Table of density of states near the Fermi level, surface energy and work function for films with (110) faces

Here you will find 18 films with (110) faces, each with its density of states near the Fermi level, surface energy and work function as calculated in VASP at the PBE level.

| crystal | crystal structure | film | DOS within 0.2 eV of the Fermi level (states/eV per atom) | surface energy (J/m²) | work function (eV) |
|---|---|---|---|---|---|
| MoB4(110) | Immm | 10.2 Å | 0.246 | 1.96 | 5.03 |
| NiSi2(110) | fluorite | 11.5 Å | 0.262 | 1.09 | 4.61 |
| Al2NiCu(110) | P4/mmm | 8.2 Å | 0.424 | 1.29 | 4.62 |
| TiSiGe(110) | F222 | 4.3 Å | 0.536 | 1.64 | 3.81 |
| TaB(110) | rock salt | 11.4 Å | 0.541 | 4.08 | 4.27 |
| ZnNi(110) | P4/mmm | 3.8 Å | 0.554 | 1.49 | 4.40 |
| In2Ni3Bi2(110) | C2/m | 8.0 Å | 0.630 | 0.76 | 4.18 |
| HfRu(110) | CsCl type | 6.9 Å | 0.672 | 2.34 | 4.39 |
| Ni3Sn4(110) | C2/m | 7.8 Å | 0.675 | 1.01 | 4.43 |
| CoGe(110) | C2/m | 10.7 Å | 0.807 | 1.50 | 4.69 |
| WMo3(110) | P4/mmm | 6.7 Å | 0.880 | 2.99 | 4.72 |
| TiAl(110) | P4/mmm | 12.0 Å | 0.932 | 1.63 | 4.06 |
| Li2LuMg(110) | Heusler | 5.0 Å | 0.979 | 0.62 | 3.10 |
| CsRb(110) | CsCl type | 12.2 Å | 1.079 | 0.07 | 2.15 |
| MnFeNi2(110) | P4mm | 5.2 Å | 1.118 | 2.11 | 4.46 |
| MnNi2(110) | I4/mmm | 3.7 Å | 1.179 | 1.86 | 4.55 |
| TiTa(110) | CsCl type | 4.6 Å | 1.558 | 1.90 | 4.19 |
| NiPtRu2(110) | P4mm | 3.8 Å | 1.566 | 2.40 | 5.15 |

Knowing the density of states near the Fermi level of a crystal in this table tells you little about its surface energy. Looking at the density of states near the Fermi level, MoB4(110) is at the low end of the table with 0.246 states/eV per atom and NiPtRu2(110) at the high end with 1.566 states/eV per atom.